Results for distance to the site's neighbours, change in volume per atom and gap between filled and empty levels of vanadium-doped crystals that contain silicon

For 9 vanadium-doped crystals that contain silicon, the distance to the site's neighbours, change in volume per atom and gap between filled and empty levels were calculated with PBEsol in the unnamed plane-wave code, and the results are collected in the following table.

```
crystal,crystal structure,defect,mean distance to neighbours (Å),change in volume (%),gap between filled and empty levels (eV)
Y2Si2O7,C2/m,"V-doped, cell of 33 atoms",1.78,1.649,0.128
Si2N2O,Cmc2_1,"V-doped, cell of 40 atoms",1.83,1.415,0.364
MgSiN2,Pna2_1,"V-doped, cell of 32 atoms",1.86,1.625,0.233
MgZnSi2O6,R3,"V-doped, cell of 40 atoms",1.91,1.532,0.257
ZrHfSi2O8,Cm,"V-doped, cell of 36 atoms",1.94,1.798,0.458
SiC,R3m,"V-doped, cell of 70 atoms",1.95,0.447,0.000
Cu2SiS3,Cc,"V-doped, cell of 36 atoms",2.23,0.431,0.030
W2MoSi6,C222,"V-doped, cell of 36 atoms",2.57,-0.492,0.000
WSi2,P6_222,"V-doped, cell of 27 atoms",2.58,-0.699,0.000
```

- The largest distance to the site's neighbours in the table is found for V-doped WSi2 (2.58 Å), and the smallest distance to the site's neighbours for V-doped Y2Si2O7 (1.78 Å).
- The distance to the site's neighbours tends to be smaller where the change in volume per atom is larger.
- An exception is provided by V-doped ZrHfSi2O8 and V-doped Si2N2O. The change in volume per atom is larger for V-doped ZrHfSi2O8, at 1.798 % compared with 1.415 %, yet the distance to the site's neighbours of V-doped ZrHfSi2O8 is larger, at 1.94 Å compared with 1.83 Å.